For 8 crystals of space group P3m1, the elastic constant C44, Poisson's ratio and density listed here come from calculations with MACE-MPA-0, carried out in MACE 0.3.16.

```json
[
  {"crystal": "GaAuSe2", "C44 (GPa)": 6.46, "Poisson's ratio": 0.42, "density (g/cm³)": 6.7},
  {"crystal": "AuPd3SnBi", "C44 (GPa)": 8.92, "Poisson's ratio": 0.45, "density (g/cm³)": 12.4},
  {"crystal": "Cd6TeSe4S", "C44 (GPa)": 11.67, "Poisson's ratio": 0.35, "density (g/cm³)": 5.2},
  {"crystal": "TaCoNi3Ge", "C44 (GPa)": 43.24, "Poisson's ratio": 0.37, "density (g/cm³)": 10.9},
  {"crystal": "TiNbN2", "C44 (GPa)": 55.17, "Poisson's ratio": 0.38, "density (g/cm³)": 5.6},
  {"crystal": "TiTa2Co8Mo", "C44 (GPa)": 60.47, "Poisson's ratio": 0.34, "density (g/cm³)": 10.8},
  {"crystal": "Co3Ni2Ru", "C44 (GPa)": 79.97, "Poisson's ratio": 0.29, "density (g/cm³)": 9.5},
  {"crystal": "ZrHf2WN4", "C44 (GPa)": 125.10, "Poisson's ratio": 0.28, "density (g/cm³)": 12.5}
]
```

Broadly speaking, a higher elastic constant C44 goes hand in hand with a lower Poisson's ratio in this table. The comparison between TiNbN2 and Cd6TeSe4S breaks the pattern. The elastic constant C44 is 55.17 GPa for TiNbN2 and 11.67 GPa for Cd6TeSe4S, but the Poisson's ratio of TiNbN2, 0.38, is higher than the 0.35 found for Cd6TeSe4S. At one end of the range stands AuPd3SnBi, whose Poisson's ratio of 0.45 is the highest here. At the other end is ZrHf2WN4, with 0.28.

The calculations leave aside whether these crystals can all be synthesised, and indeed some of them are known only on paper.